Calculated minimum optical phonon frequency, mean nearest-neighbour distance and maximum zone-centre phonon frequency without LO shift of crystals that contain silicon

The following table gives the minimum optical phonon frequency, mean nearest-neighbour distance and maximum zone-centre phonon frequency without LO shift of 10 crystals that contain silicon, as calculated with MACE-MPA-0 in MACE.

```
crystal     structure  min. optical phonon at Γ (cm⁻¹)  mean nearest-neighbour distance (Å)  max. phonon at Γ, no LO shift (cm⁻¹)
PtIrRu3Si5       P4mm                              -84                               2.5527                                 399.5
Si2GeSnSe8       Pmmm                              -74                               2.5254                                 261.6
Pd4SiGe          C2/m                               18                               2.5186                                 295.9
Si2Ge3Sn         Imm2                               76                               2.4520                                 297.4
HfTaSiC        P4/mmm                             -110                               2.4361                                 425.9
HfCoSiGe           Pm                               69                               2.4015                                 418.2
NbCo2MoSi2     Pmn2_1                              127                               2.3758                                 403.2
NiPtSi             Pm                               59                               2.3268                                 411.4
ThFe2SiC         Cmcm                               80                               2.0907                                 686.7
WSiO5            Amm2                             -131                               1.8382                                 852.9
```

Of the crystals in the table, PtIrRu3Si5 had the largest mean nearest-neighbour distance, at 2.5527 Å, and WSiO5 the smallest, at 1.8382 Å. Crystals with a larger mean nearest-neighbour distance generally had a lower maximum zone-centre phonon frequency without LO shift. A comparison of PtIrRu3Si5 and Pd4SiGe gave a contrary result: PtIrRu3Si5 had a larger mean nearest-neighbour distance (2.5527 Å, against 2.5186 Å for Pd4SiGe), but its maximum zone-centre phonon frequency without LO shift was higher (399.5 cm⁻¹, against 295.9 cm⁻¹). As was conventional, the table reported imaginary phonon frequencies as negative values. A structure with such a frequency was not stable in the form in which it was computed.